Crystals of two elements: c-axis product of resistivity and mean free path and Fermi velocity

The table lists the c-axis product of resistivity and mean free path and Fermi velocity of 15 crystals of two elements, all calculated with PBEsol in the unnamed plane-wave code.

```
crystal         c-axis product of resistivity and mean free path (×10⁻¹⁶ Ω m²)  mean Fermi velocity (×10⁵ m/s)
TaAu (P4/mmm)                                                             14.3                            6.16
TaPt (P4/nmm)                                                             19.2                            5.17
CuPd (R-3m)                                                               11.8                            6.23
Hf2Mo (I4/mmm)                                                            10.1                            3.25
TaPd (P4/nmm)                                                             18.3                            4.50
AgAu2 (I4/mmm)                                                             8.5                           11.87
AgPd (R-3m)                                                               13.3                            6.65
TaRh (P4/mmm)                                                              6.0                            6.27
TaNi (P4/nmm)                                                             13.6                            4.34
TaRh (P4/nmm)                                                             14.4                            3.46
AuPd (R-3m)                                                               12.6                            4.84
TaPt (P4/mmm)                                                              9.3                            6.31
TiN (P6_3/mmc)                                                             7.0                            4.85
V2Mo (I4/mmm)                                                              5.5                            4.15
PdPt (R-3m)                                                                4.4                            3.48
```

- The c-axis product of resistivity and mean free path ranges from 4.4 ×10⁻¹⁶ Ω m² for PdPt to 19.2 ×10⁻¹⁶ Ω m² for TaPt (P4/nmm).
- Ordering the crystals by Fermi velocity does not bring the c-axis product of resistivity and mean free path into any recognisable order.
- Averaged over the 7 crystals that contain tantalum, the c-axis product of resistivity and mean free path is 13.6 ×10⁻¹⁶ Ω m², against 9.2 ×10⁻¹⁶ Ω m² for the others.
- Replacing one element by the next member down its group raises the c-axis product of resistivity and mean free path each time (TaNi 13.6 ×10⁻¹⁶ Ω m², TaPd 18.3 ×10⁻¹⁶ Ω m², TaPt (P4/nmm) 19.2 ×10⁻¹⁶ Ω m²).
- TaRh (P4/nmm) and PdPt have almost the same Fermi velocity (3.46 ×10⁵ m/s and 3.48 ×10⁵ m/s) but a clearly different c-axis product of resistivity and mean free path (14.4 ×10⁻¹⁶ Ω m² and 4.4 ×10⁻¹⁶ Ω m²).